All of the numbers in the following table come from calculations with r2SCAN, run in VASP. They give the mean nearest-neighbour distance and Fermi velocity of 11 crystals that contain copper.

| crystal | structure | mean nearest-neighbour distance (Å) | mean Fermi velocity (×10⁵ m/s) |
|---|---|---|---|
| CuAg | P4/mmm | 2.7148 | 10.42 |
| TiAlCu2 | P4/mmm | 2.5742 | 5.88 |
| AlCu2Ag | F-43m | 2.6079 | 13.01 |
| TiCu2Mo | P4mm | 2.6035 | 2.12 |
| NiCu3 | Cu3Au type | 2.5084 | 5.15 |
| Cu3Sb | Fm-3m | 2.6732 | 6.51 |
| CuAgSnBi | P3m1 | 2.7107 | 8.97 |
| CuMo | P4/nmm | 2.5659 | 4.50 |
| Ga2Cu | CdI2 type | 2.5439 | 11.39 |
| CuRu2Sn | Heusler | 2.6736 | 4.03 |
| TaCu | P4/mmm | 2.7481 | 4.87 |

If we sort the table by mean nearest-neighbour distance, TaCu comes out on top with 2.7481 Å, and NiCu3 sits at the bottom with 2.5084 Å. Sorting the table by mean nearest-neighbour distance leaves the values of Fermi velocity in no recognisable order, so the two appear unrelated in this set.